### Computed maximum zone-centre phonon frequency without LO shift, c-axis lattice thermal conductivity at 300 K and density for crystals that contain aluminium

The following table gives calculated values for 6 crystals that contain aluminium. The maximum zone-centre phonon frequency without LO shift, c-axis lattice thermal conductivity at 300 K and density were computed with PET-OMAD-S, and all runs were performed with UPET.

\begin{tabular}{lrrr}
\hline
crystal & max. phonon at Γ, no LO shift (cm⁻¹) & c-axis lattice thermal conductivity at 300 K (W/(m K)) & density (g/cm³) \\
\hline
AlIn2As3 (P3m1) & 344 & 10.25 & 5.0 \\
AlGaB2N4 (R3m) & 1151 & 19.48 & 4.3 \\
AlGa3Sb4 (P3m1) & 313 & 20.01 & 5.2 \\
GaAlP2 (P3m1) & 430 & 35.37 & 3.2 \\
InAlSb2 (P-4m2) & 303 & 11.34 & 5.0 \\
Ga3AlAs4 (P3m1) & 357 & 20.39 & 4.9 \\
\hline
\end{tabular}

- At the upper end of the range, AlGa3Sb4 reaches a density of 5.2 g/cm³. At the lower end stands GaAlP2, with 3.2 g/cm³.
- Where the density is higher, the maximum zone-centre phonon frequency without LO shift is usually lower.
- One departure from the trend concerns AlGaB2N4 and GaAlP2. With a density of 4.3 g/cm³, AlGaB2N4 lies above GaAlP2 at 3.2 g/cm³, but its maximum zone-centre phonon frequency without LO shift, 1151 cm⁻¹, is higher than that of GaAlP2, 430 cm⁻¹.